Calculations with PBE, run in ABINIT, supplied the densities of states near the Fermi level of the 8 crystals of space group R-3m that contain nitrogen collected in the table below. The mean atomic mass shown alongside follows from the formula alone and is not a calculated result.

| crystal | mean atomic mass (u) | DOS within 0.2 eV of the Fermi level (states/eV per atom) |
|---|---|---|
| Hf4C3N | 95.5 | 0.15 |
| Nb3N2 | 61.3 | 0.45 |
| Hf5CN4 | 96.0 | 0.31 |
| Nb5CN4 | 53.3 | 0.49 |
| ZrHf3N4 | 85.3 | 0.30 |
| Hf2Ti3N5 | 57.1 | 0.41 |
| Zr3N2 | 60.3 | 0.53 |
| Hf3N2 | 112.7 | 0.31 |

At one end of the range stands Zr3N2, whose density of states near the Fermi level of 0.53 states/eV per atom is the highest here. At the other end is Hf4C3N, with 0.15 states/eV per atom. In most cases, the crystals with the higher density of states near the Fermi level turn out to be the ones with the lower mean atomic mass. The trend does not always hold. Hf3N2 has a higher density of states near the Fermi level than Hf4C3N (0.31 states/eV per atom against 0.15 states/eV per atom), yet its mean atomic mass is higher: 112.7 u compared with 95.5 u. Averaged over the 5 crystals that contain hafnium, the density of states near the Fermi level comes to 0.30 states/eV per atom. The remaining crystals average 0.49 states/eV per atom.